Computed values of volume per atom and density across crystals of space group I-4m2

For 19 crystals of space group I-4m2, the volume per atom and density were calculated with PET-OMAD-S using UPET. The results are collected in the following table.

```
crystal,volume per atom (Å³),density (g/cm³)
YScAl2Ga4N8,12.25,4.904
ScInSe3,25.79,5.108
GaSb,22.87,6.951
Cd2PbSe3,31.38,5.900
Zn5Te3Se2,25.69,5.608
Al3BiAs2,25.58,4.757
CsScF4,20.35,3.452
Zn4CdTe5,29.18,5.759
KLiZnS2,19.89,2.931
Hg2PbSeS2,29.43,7.067
SnSb2Te4,32.24,6.421
YSc2AlN4,11.45,4.748
ZrHfO4,13.97,6.609
Ga2InN3,12.66,6.475
Cd2HgTe3,34.38,6.505
Hf2SiGeO8,11.12,7.287
AlSb,22.64,5.454
Mg2CdHg2Te5,34.02,5.858
Zn5Se2S3,20.43,4.723
```

The density ranges from 2.931 g/cm³ for KLiZnS2 to 7.287 g/cm³ for Hf2SiGeO8. No clear relation between the volume per atom and the density can be seen in this table. For each crystal, the density follows from the mean atomic mass in u divided by the volume per atom in Å³, multiplied by 1.6605 to convert to g/cm³. Among the crystals in the table, 4 contain scandium. Their mean density is 4.553 g/cm³, while that of the rest is 5.887 g/cm³.